Computed density and mean nearest-neighbour distance for a set of crystals of two elements

The table below lists the density and mean nearest-neighbour distance of 14 crystals of two elements, as calculated with r2SCAN in GPAW 26.7.0. While the other values are calculated, the mean atomic mass is simply obtained from the chemical formula.

| crystal | structure | density (g/cm³) | mean nearest-neighbour distance (Å) | mean atomic mass (u) |
|---|---|---|---|---|
| InAu3 | Pmmn | 15.8 | 2.925 | 176.43 |
| Y5Pb3 | P6_3/mcm | 7.5 | 3.132 | 133.27 |
| TaGe | NiAs type | 12.6 | 2.706 | 126.79 |
| ScPt | CsCl type | 11.2 | 2.849 | 120.02 |
| KW | CsCl type | 7.5 | 3.178 | 111.47 |
| TaAl | CsCl type | 10.4 | 2.781 | 103.97 |
| GeSn | Imm2 | 5.5 | 2.613 | 95.67 |
| RuGe | CsCl type | 10.6 | 2.607 | 86.85 |
| V3Sb | Pm-3n | 7.7 | 2.533 | 68.65 |
| PdO | P4_2/mmc | 8.1 | 2.039 | 61.21 |
| Al4W | Cm | 6.1 | 2.612 | 58.35 |
| TeO3 | R-3c | 6.4 | 1.902 | 43.90 |
| MnAl2 | P4/mmm | 3.7 | 2.525 | 36.30 |
| TiBe | CsCl type | 3.8 | 2.537 | 28.44 |

Among all entries, KW shows the largest mean nearest-neighbour distance and TeO3 the smallest mean nearest-neighbour distance, with values of 3.178 Å and 1.902 Å respectively. Across the table, crystals with a higher mean atomic mass mostly have a larger mean nearest-neighbour distance as well, although the link is not strict.

Not every pair fits the tendency. The mean atomic mass of PdO (61.21 u) is higher than that of TiBe (28.44 u), but the mean nearest-neighbour distance of PdO, 2.039 Å, is smaller than the 2.537 Å found for TiBe. The tendency is broken by InAu3 and KW as well, since InAu3 has the higher mean atomic mass (176.43 u against 111.47 u) while its mean nearest-neighbour distance, 2.925 Å, is smaller than the 3.178 Å of KW.